# Calculated Young's modulus and minimum optical phonon frequency of crystals of space group R-3m

Calculations with PET-OMat-S in UPET gave the Young's modulus and minimum optical phonon frequency shown here. The set covers 12 crystals of space group R-3m.

```
crystal     Young's modulus (GPa)  min. optical phonon at Γ (cm⁻¹)
ZnFe6Si                     146.4                              136
TaVC2                       449.0                              126
GaFe3Bi                     116.6                               66
Co3Pd2                      208.6                               65
LaMg2Co9                    106.2                               55
HgAsSe2                      33.1                               52
Li4InAuPb2                   40.4                               31
Co3Pt2Si10                  125.4                               27
Al4In                        37.9                               25
Pb5TeSe4                     55.9                               19
HfNb3N4                     244.8                              -31
NbCrN2                      296.8                             -188
```

Top of the range in minimum optical phonon frequency: ZnFe6Si, 136 cm⁻¹. Bottom: NbCrN2, -188 cm⁻¹. In this set, the minimum optical phonon frequency does not follow the Young's modulus. Where a frequency below is negative, it is imaginary. In that case the structure does not hold in this form.